The table below lists mean nearest-neighbour distance and minimum direct gap for 16 sheets that contain tellurium. All values were calculated at the rev-vdW-DF2 level with VASP 6.6.1.

| crystal | form | mean nearest-neighbour distance (Å) | minimum direct gap (eV) |
|---|---|---|---|
| Al2TeSe | single layer | 2.564 | 1.874 |
| MoTeS | single layer | 2.527 | 1.457 |
| Pd2TeSe3 | single layer | 2.473 | 1.384 |
| W2Te3Se | single layer | 2.641 | 1.199 |
| GeTe | single layer | 2.737 | 0.914 |
| Ga2TeSe | turned 180°, Te over a hollow | 2.522 | 0.847 |
| WTeSe | parallel, Te over Se | 2.615 | 0.844 |
| Ge2Sn2TeS3 | 2 layers | 2.573 | 0.659 |
| Bi2Sb2Te5S | 2 layers | 2.994 | 0.473 |
| Pb4Te2SeS | single layer | 2.939 | 0.453 |
| HgPbTe2 | single layer | 2.910 | 0.453 |
| SnBiSbTe4 | 2 layers | 3.095 | 0.437 |
| Sb4Te3Se3 | 2 layers | 2.909 | 0.364 |
| Sn2Pb2TeS3 | single layer | 2.721 | 0.294 |
| ScGeSbTe4 | 2 layers | 2.932 | 0.234 |
| SnSb2Te2S2 | 2 layers | 2.889 | 0.193 |

Crystals with a larger minimum direct gap tend to have a smaller mean nearest-neighbour distance, though not in every case. Bi2Sb2Te5S and Sn2Pb2TeS3 do not follow this tendency. Bi2Sb2Te5S has the larger minimum direct gap (0.473 eV against 0.294 eV), but its mean nearest-neighbour distance (2.994 Å) is larger than that of Sn2Pb2TeS3 (2.721 Å).

The same inconsistency appears for Pb4Te2SeS relative to SnSb2Te2S2. Pb4Te2SeS has the larger minimum direct gap (0.453 eV vs. 0.193 eV), whereas its mean nearest-neighbour distance is larger (2.939 Å vs. 2.889 Å). Averaged over the 5 crystals that contain antimony, the minimum direct gap is 0.340 eV, against 0.943 eV for the remaining crystals. The minimum direct gap ranges from 0.193 eV for SnSb2Te2S2 to 1.874 eV for Al2TeSe.